Calculated minimum direct gaps in crystals that contain oxygen

Calculations with PBEsol+U in Quantum ESPRESSO gave minimum direct gaps for 7 crystals that contain oxygen. The table collects the results. Relaxation of the structures was done separately, with LDA. The column of mean atomic mass needs no calculation. The formula fixes it.

```
crystal            minimum direct gap (eV)  mean atomic mass (u)
TiSiO4 (Cmmm)                        1.385                 23.32
HfSiO4 (Cmmm)                        1.929                 45.10
SnSiO4 (Cmmm)                        2.354                 35.13
ZrTi2Pb3O9 (Cmmm)                    2.365                 63.50
HfTi2Pb3O9 (Cmmm)                    2.399                 69.32
SiGeO4 (Cmmm)                        3.367                 27.45
Mg2ZnO3 (P-3m1)                      3.699                 27.00
```

The minimum direct gap is largest for Mg2ZnO3 (3.699 eV). It is smallest for TiSiO4 (1.385 eV). In this table the mean atomic mass and the minimum direct gap show no clear relation. Crystals that contain titanium number 3. Their minimum direct gap averages 2.050 eV. The rest average 2.837 eV.